## Calculated elastic constant C11, transverse speed of sound, density and mean nearest-neighbour distance for crystals that contain indium

Calculated values of elastic constant C11, transverse speed of sound, density and mean nearest-neighbour distance for 14 crystals that contain indium follow. Method: PBE, program: unnamed code.

| crystal | structure | C11 (GPa) | transverse speed of sound (km/s) | density (g/cm³) | mean nearest-neighbour distance (Å) |
|---|---|---|---|---|---|
| Mg3In | Cu3Au type | 62.9 | 2.332 | 3.41 | 3.1854 |
| ScInCu2O4 | P-3m1 | 182.5 | 2.782 | 5.35 | 1.9225 |
| MgAlInO4 | R3m | 240.2 | 3.736 | 4.74 | 1.9609 |
| Al2InSbP2 | P3m1 | 111.0 | 2.966 | 3.81 | 2.4499 |
| Al3GaIn2As6 | P3m1 | 106.1 | 2.704 | 4.51 | 2.5133 |
| GaIn4Sb5 | I-4m2 | 68.3 | 1.950 | 5.37 | 2.8272 |
| AlGaIn2O6 | P-6m2 | 269.4 | 3.632 | 6.04 | 1.9838 |
| Al2GaInSb4 | P-4m2 | 84.2 | 2.342 | 4.77 | 2.7205 |
| AlInAs2 | P-4m2 | 106.5 | 2.621 | 4.60 | 2.5401 |
| GaIn4As5 | I-4m2 | 91.1 | 2.260 | 5.29 | 2.6295 |
| InAgS2 | I-42d | 64.7 | 1.845 | 4.72 | 2.5255 |
| In2S3 | R-3c | 112.6 | 2.193 | 4.72 | 2.5935 |
| GaInSb2 | R3m | 71.8 | 2.052 | 5.33 | 2.7412 |
| GaInHgTe4 | I-4 | 33.0 | 1.472 | 5.92 | 2.7300 |

Where the transverse speed of sound is higher, the elastic constant C11 is usually higher too. The trend breaks for Mg3In and GaInSb2. Although the transverse speed of sound of Mg3In is higher, at 2.332 km/s against 2.052 km/s, its elastic constant C11 of 62.9 GPa is lower than the 71.8 GPa of GaInSb2.

Averaged over the 3 crystals that contain oxygen, the transverse speed of sound is 3.383 km/s. The remaining entries average 2.249 km/s. MgAlInO4 has the highest transverse speed of sound in the table, 3.736 km/s, and GaInHgTe4 the lowest, 1.472 km/s.